Below are Poisson's ratio and formation energy of 12 crystals that contain aluminium. All values come from PET-MAD-S 1.6+D3(BJ) calculations run in UPET.

```
crystal,structure,Poisson's ratio,formation energy (eV/atom)
Al5AsN4,I-4,0.2530,-1.222
Sc3AlIn2N6,Cm,0.2308,-1.350
Al3GaBiAs3,R3m,0.2647,-0.350
Al3InSbAsP2,Pmm2,0.2766,-0.448
AlIn6As7,R3m,0.3111,-0.388
Al4Te2SeS,P3,0.2350,-0.632
AlIn4As5,R3m,0.3071,-0.398
Sc5Al3N8,Cmm2,0.1830,-1.946
Al2AsP,R3m,0.2570,-0.650
Al4Se3S,P3m1,0.2598,-0.864
AlBPN,P3m1,0.2060,-0.881
Al3As2P,P3m1,0.2586,-0.632
```

Crystals with a higher Poisson's ratio mostly have a higher formation energy. Not every pair follows this. For Al4Se3S the Poisson's ratio is 0.2598, for Al4Te2SeS it is 0.2350, yet the formation energy of Al4Se3S, at -0.864 eV/atom, is lower than the -0.632 eV/atom of Al4Te2SeS. Mean Poisson's ratio: 0.2182 for the 4 crystals that contain nitrogen, 0.2712 for the rest. AlIn6As7 has the highest Poisson's ratio (0.3111), Sc5Al3N8 the lowest (0.1830). For Sc3AlIn2N6 and Al4Te2SeS the Poisson's ratio is close, 0.2308 against 0.2350, while the formation energy clearly differs, -1.350 eV/atom against -0.632 eV/atom.